Below are effective electron mass and mean nearest-neighbour distance of 15 crystals of three elements. All values come from LDA calculations run in VASP 6.6.1.

| crystal | structure | electron mass (mₑ) | mean nearest-neighbour distance (Å) |
|---|---|---|---|
| MgZnO2 | P3m1 | 0.28 | 1.9510 |
| Al3GaS6 | R3 | 0.72 | 2.3559 |
| Lu2MgO4 | I4/mmm | 0.49 | 1.9635 |
| In6AsP5 | P-4m2 | 0.03 | 2.5356 |
| Al3In2As5 | R3m | 0.05 | 2.4830 |
| Ga4SbP3 | P-43m | 0.08 | 2.3905 |
| Cs4BrCl3 | Pmmm | 0.50 | 3.4482 |
| AlGa2N3 | I-4m2 | 0.23 | 1.9062 |
| GaInS3 | R3c | 0.07 | 2.3976 |
| Al3Sb2As | I-4m2 | 0.14 | 2.5645 |
| B4PN3 | P-6m2 | 0.08 | 1.5626 |
| NaGe3P3 | Pmc2_1 | 0.37 | 2.4097 |
| Sc2CdS4 | I-4 | 1.29 | 2.4265 |
| Na3LiS4 | P-3m1 | 0.63 | 2.4612 |
| GaBN2 | P-62m | 0.35 | 1.5499 |

Cs4BrCl3 has the largest mean nearest-neighbour distance (3.4482 Å), GaBN2 the smallest (1.5499 Å). Knowing the effective electron mass of a crystal here says little about its mean nearest-neighbour distance.